# Calculated formation energy, density and mean nearest-neighbour distance for crystals that contain barium

In this example, UPET and PET-OMAD-S were used to calculate the formation energy, density and mean nearest-neighbour distance for 11 crystals that contain barium, and the results are collected in the table below.

```
crystal     structure  formation energy (eV/atom)  density (g/cm³)  mean nearest-neighbour distance (Å)
BaAlSi          P-6m2                     -0.3908            3.963                               2.8328
BaHgPb           C2/m                     -0.5611            9.357                               3.1782
Ba2Si3Ge         Imm2                     -0.4191            4.716                               2.6765
Ba2TlPCl2       P-6m2                     -1.3544            4.776                               3.1900
Ba2MgN2        I4/mmm                     -0.4279            4.645                               2.2367
BaHfIr6Si4     P6/mmm                     -0.6523           13.515                               2.5362
BaBC7            Amm2                     -0.1731            3.323                               1.6113
BaGa2Au3        P-3m1                     -0.4699           11.062                               2.7912
BaMg3S4         Pm-3m                     -1.3089            3.138                               2.8185
BaSrBrN          P2/m                     -1.3403            5.020                               2.8411
BaSrPI            R3m                     -1.4872            4.412                               3.1660
```

Looking down the column, BaBC7 has the highest formation energy in the table (-0.1731 eV/atom), while BaSrPI has the lowest (-1.4872 eV/atom). As a general pattern, the mean nearest-neighbour distance tends to be smaller where the formation energy is higher. Some crystals may not follow it. Exceptions do occur, such as BaAlSi compared with BaHfIr6Si4. With -0.3908 eV/atom against -0.6523 eV/atom, BaAlSi has the higher formation energy, but its mean nearest-neighbour distance (2.8328 Å) is larger than that of BaHfIr6Si4 (2.5362 Å).